Young's modulus, elastic constant C33, bulk modulus and Poisson's ratio for a set of crystals of space group R-3m

Consider 7 crystals of space group R-3m. For each of them, Young's modulus, elastic constant C33, bulk modulus and Poisson's ratio were calculated with EAM, using LAMMPS, and the results are collected in the table.

```
crystal  Young's modulus (GPa)  C33 (GPa)  bulk modulus (GPa)  Poisson's ratio
W2Mo5                      347      464.6               295.9             0.30
Fe2Ni5                     202      442.9               185.6             0.32
Co5Cu3                     165      283.4               157.8             0.33
AuPd4                      118      271.7               184.9             0.39
Cu6Pt                      114      238.9               137.9             0.36
Ni3Ag2                     102      213.5               117.6             0.36
AgAu4                       83      206.5               150.2             0.41
```

As a rule, though not without exceptions, a higher Young's modulus goes together with a higher bulk modulus in this table. Compare Co5Cu3 with AuPd4. With 165 GPa against 118 GPa, Co5Cu3 has the higher Young's modulus, and still its bulk modulus is lower: 157.8 GPa against 184.9 GPa. At the top of the range stands W2Mo5, with a bulk modulus of 295.9 GPa. At the bottom stands Ni3Ag2, with 117.6 GPa.